Listed are 6 crystals that contain aluminium with their formation energy and maximum atomic spin moment, as calculated in GPAW 26.7.0 with PBEsol. The mean atomic mass was derived from the formula alone.

```
crystal               formation energy (eV/atom)  max. spin moment of an atom (μB)  mean atomic mass (u)
TaMn2AlO6 (Fm-3m)                        -1.9450                             4.432                    41
Al2CoO4 (spinel)                         -2.3677                             2.422                    25
Mn4Al8Co2CuAu (Fmmm)                     -0.3195                             2.107                    51
TiMn6Al3As3 (P-6m2)                      -0.2910                             1.923                    53
TiAl3O6 (R3)                             -2.9453                             0.770                    22
Al6Co2NiPtRh2 (Imm2)                     -0.7892                             0.640                    62
```

In formation energy, the table spanned -2.9453 eV/atom (TiAl3O6) to -0.2910 eV/atom (TiMn6Al3As3). On the whole, a higher formation energy went with a higher mean atomic mass in this table.

Against this tendency, Mn4Al8Co2CuAu had a higher formation energy than Al6Co2NiPtRh2 (-0.3195 eV/atom and -0.7892 eV/atom) but a lower mean atomic mass (51 u and 62 u). A mean formation energy of -2.4193 eV/atom was found for the 3 crystals that contain oxygen, and of -0.4666 eV/atom for the others.